**Calculated lattice parameter a and maximum zone-centre phonon frequency without LO shift of crystals of space group Pmm2 that contain silicon**

In the unnamed code, with PBEsol, the lattice parameter a and maximum zone-centre phonon frequency without LO shift were calculated for 10 crystals of space group Pmm2 that contain silicon, and the table reports the results. The column of mean atomic mass needs no calculation, since it follows from the formula.

| crystal | mean atomic mass (u) | a (Å) | max. phonon at Γ, no LO shift (cm⁻¹) |
|---|---|---|---|
| Ni2SiGe | 54.5 | 3.075 | 366.9 |
| Ti2VMoSi4 | 44.4 | 2.904 | 435.5 |
| Ti2TaMoSi4 | 60.6 | 2.996 | 421.6 |
| NbV2WSi4 | 61.4 | 3.045 | 443.0 |
| Ti2NbMoSi4 | 49.6 | 2.968 | 426.4 |
| Ta2SiC | 100.5 | 2.886 | 608.6 |
| TaWSiC | 101.2 | 2.849 | 669.3 |
| ZrTi2VSi4 | 43.8 | 3.582 | 418.6 |
| Ni2PtSi2Ge | 73.5 | 3.218 | 433.8 |
| Ti2TaWSi4 | 71.6 | 2.997 | 422.9 |

Of all entries, TaWSiC shows the highest maximum zone-centre phonon frequency without LO shift and Ni2SiGe the lowest, with 669.3 cm⁻¹ and 366.9 cm⁻¹ respectively. In general, a larger lattice parameter a goes with a lower maximum zone-centre phonon frequency without LO shift in this table. An exception is NbV2WSi4 against Ti2NbMoSi4: NbV2WSi4 has the larger lattice parameter a of the two (3.045 Å against 2.968 Å), yet its maximum zone-centre phonon frequency without LO shift of 443.0 cm⁻¹ is higher than that of Ti2NbMoSi4 (426.4 cm⁻¹). Of the entries, 4 contain tantalum, and their mean maximum zone-centre phonon frequency without LO shift is 530.6 cm⁻¹, compared with 420.7 cm⁻¹ for the remaining crystals. Although the lattice parameter a of Ti2VMoSi4 (2.904 Å) is close to that of Ta2SiC (2.886 Å), the maximum zone-centre phonon frequencies without LO shift are clearly apart, 435.5 cm⁻¹ and 608.6 cm⁻¹. Down one group of the periodic table, the series Ti2VMoSi4 435.5 cm⁻¹, Ti2NbMoSi4 426.4 cm⁻¹, Ti2TaMoSi4 421.6 cm⁻¹ shows a maximum zone-centre phonon frequency without LO shift that decreases at each step.